Calculations with PBEsol, run in VASP 6.6.1, supplied the band gaps of the 6 crystals of space group I4/mmm that contain lead collected in the table below. All values refer to crystal structures that were relaxed beforehand with PBE. Unlike the other columns, the mean atomic mass needs no calculation of this kind, since it comes straight from the formula.

| crystal | mean atomic mass (u) | band gap (eV) |
|---|---|---|
| Zr2Pb3O7 | 76 | 2.007 |
| Li2Nb2PbO7 | 43 | 1.517 |
| Ba2PbO4 | 78 | 1.237 |
| TaNbAl2Pb4O12 | 67 | 1.162 |
| Y2InPb5 | 166 | 0.000 |
| Tl2CuPb2O6 | 89 | 0.000 |

The band gap and the mean atomic mass tend to pull in opposite directions: where the band gap is larger, the mean atomic mass is usually lower. Zr2Pb3O7 and Li2Nb2PbO7 go against the tendency: Zr2Pb3O7 has the larger band gap of the two (2.007 eV against 1.517 eV), while its mean atomic mass is higher (76 u against 43 u).